Calculated values of bulk modulus and mean nearest-neighbour distance for 9 crystals of three elements are collected in the table. The calculations used AFQMC in the unnamed code.

| crystal | structure | bulk modulus (GPa) | mean nearest-neighbour distance (Å) |
|---|---|---|---|
| KZnF3 | cubic perovskite | 77.23 | 2.20 |
| SrGeO3 | cubic perovskite | 211.15 | 2.05 |
| RbZnF3 | cubic perovskite | 86.24 | 2.22 |
| SiPbO3 | cubic perovskite | 231.40 | 2.00 |
| SrTiO3 | cubic perovskite | 192.16 | 2.11 |
| MgTiO3 | cubic perovskite | 208.47 | 2.06 |
| CaSiO3 | cubic perovskite | 241.64 | 1.94 |
| CaGeO3 | cubic perovskite | 206.94 | 2.02 |
| MgBeC | half-Heusler | 132.83 | 2.13 |

In most cases, the mean nearest-neighbour distance is smaller where the bulk modulus is higher. Against the trend, the mean nearest-neighbour distance of SrGeO3 (2.05 Å) is larger than that of CaGeO3 (2.02 Å), even though the bulk modulus of SrGeO3 is higher, 211.15 GPa against 206.94 GPa. With 241.64 GPa, CaSiO3 has the highest bulk modulus in the table, while KZnF3 has the lowest, 77.23 GPa.